Calculated minimum direct gap and volume per atom of crystals with the antifluorite structure

The 8 crystals with the antifluorite structure below are listed with their minimum direct gap and volume per atom, computed by WC in SIESTA. The mean atomic mass is fixed by the formula and does not depend on the calculations.

| crystal | minimum direct gap (eV) | mean atomic mass (u) | volume per atom (Å³) |
|---|---|---|---|
| Li2S | 4.085 | 15 | 15.59 |
| Mg2Si | 1.926 | 26 | 21.53 |
| Li2Te | 3.064 | 47 | 23.03 |
| Na2Se | 2.059 | 42 | 26.16 |
| Na2Te | 2.097 | 58 | 32.10 |
| Ca2Pb | 1.280 | 96 | 35.53 |
| K2Se | 2.501 | 52 | 36.29 |
| K2Te | 2.375 | 69 | 44.60 |

The table shows a broad positive relation between volume per atom and mean atomic mass: a larger volume per atom usually accompanies a higher mean atomic mass. The trend does not hold for Na2Se relative to Li2Te: volume per atom 26.16 Å³ against 23.03 Å³, mean atomic mass 42 u against 47 u. The crystal with the larger volume per atom thus has the lower mean atomic mass. The volume per atom increases steadily down the group: Li2Te 23.03 Å³, Na2Te 32.10 Å³, K2Te 44.60 Å³.